Crystals that contain palladium: Young's modulus, minimum direct gap, transverse speed of sound and minimum optical phonon frequency

This screening covers 6 crystals that contain palladium. For each crystal, the Young's modulus, minimum direct gap, transverse speed of sound and minimum optical phonon frequency were computed at the r2SCAN level using VASP.

```
crystal	structure	Young's modulus (GPa)	minimum direct gap (eV)	transverse speed of sound (km/s)	min. optical phonon at Γ (cm⁻¹)
HfPdSi	half-Heusler	175.3	1.8	2.7	197.7
ScPdSb	half-Heusler	132.2	1.3	2.7	167.6
PdSnS	Pca2_1	130.8	0.4	2.6	85.0
K2PdAs2	Cmcm	31.8	0.9	1.8	44.4
K2PdCl4	P4/mmm	23.0	1.8	1.9	88.8
Cs2PdF6	Fm-3m	20.6	2.8	1.3	64.9
```

Crystals with a higher transverse speed of sound tend to have a higher Young's modulus. The trend is not strict. An example against the trend is K2PdCl4. Its transverse speed of sound of 1.9 km/s exceeds the 1.8 km/s of K2PdAs2. Its Young's modulus of 23.0 GPa is nonetheless lower than that of K2PdAs2, which is 31.8 GPa.